**Crystals that contain strontium: elastic constant C44 and maximum zone-centre phonon frequency without LO shift**

The elastic constant C44 and maximum zone-centre phonon frequency without LO shift of 11 crystals that contain strontium were calculated with WC in SIESTA and are gathered in the table that follows.

| crystal | C44 (GPa) | max. phonon at Γ, no LO shift (cm⁻¹) |
|---|---|---|
| BaSrHf2O6 (Fm-3m) | 93 | 849.11 |
| Sr2AsBr (R-3m) | 21 | 159.64 |
| SrSi2 (CdI2 type) | 45 | 414.02 |
| SrCaPI (P4/mmm) | 16 | 209.55 |
| Sr3ZrTi2O9 (P-3m1) | 119 | 851.35 |
| SrLi4N2 (I4_1/amd) | 24 | 748.24 |
| SrCaPBr (P4/mmm) | 20 | 213.19 |
| SrGaCuP2 (I-4m2) | 7 | 304.73 |
| SrCaPCl (P4/mmm) | 23 | 252.77 |
| Sr2ZrPbO6 (P4/mmm) | 61 | 783.71 |
| Sr2TiPbO6 (Fm-3m) | 53 | 803.28 |

Sorting the table by maximum zone-centre phonon frequency without LO shift shows the elastic constant C44 changing in the same direction in most cases, if not in all. Compare SrGaCuP2 with Sr2AsBr. The former has the higher maximum zone-centre phonon frequency without LO shift, 304.73 cm⁻¹ against 159.64 cm⁻¹, but its elastic constant C44 is lower, 7 GPa against 21 GPa. The highest elastic constant C44 in the set belongs to Sr3ZrTi2O9 (119 GPa), and the lowest belongs to SrGaCuP2 (7 GPa). Separating out the 4 crystals that contain oxygen gives a mean elastic constant C44 of 82 GPa for that group and 22 GPa for the remainder. Going down the group, the elastic constant C44 falls without interruption, as the series SrCaPCl 23 GPa, SrCaPBr 20 GPa, SrCaPI 16 GPa shows.